Here are 12 crystals that contain magnesium, each with its longitudinal speed of sound and Young's modulus. The numbers come from calculations with PET-OMAD-S, run in UPET 0.3.1.

```
crystal      structure  longitudinal speed of sound (km/s)  Young's modulus (GPa)
Mg3CuAg4          C222                                 4.1                   75.9
Mg3ZnSi2O8        R-3m                                 8.8                  244.7
Mg2ZnGeS4         P4mm                                 6.0                  116.5
Mg3ZnTeSe3        Imma                                 4.6                   86.1
MgHgTe2          P-4m2                                 2.9                   23.8
Mg2Cd2HgTe5        R3m                                 3.1                   29.2
Mg3ZnS4          P-43m                                 5.8                   53.2
MgSe          wurtzite                                 4.4                   31.3
Mg2Cd6Se5S3        R3m                                 4.4                   88.2
LaMg4Si3        P4/mmm                                 5.7                   81.0
Mg3PbSe4         Pm-3m                                 4.2                   81.6
MgPb3S4          Pm-3m                                 3.9                   77.6
```

The Young's modulus spans a range from 23.8 GPa for MgHgTe2 to 244.7 GPa for Mg3ZnSi2O8. There is a clear tendency here. The longitudinal speed of sound is usually higher when the Young's modulus is higher. The tendency does not hold for Mg3PbSe4 and Mg3ZnS4. Of the two, Mg3PbSe4 has the higher Young's modulus, at 81.6 GPa compared with 53.2 GPa. But its longitudinal speed of sound of 4.2 km/s is lower than the 5.8 km/s of Mg3ZnS4. MgPb3S4 and MgSe also go against the trend. MgPb3S4 has the higher Young's modulus, at 77.6 GPa against 31.3 GPa. Yet its longitudinal speed of sound of 3.9 km/s is lower than the 4.4 km/s of MgSe. On average, the Young's modulus is 125.1 GPa for the 4 crystals that contain zinc. For the rest, it is 61.1 GPa.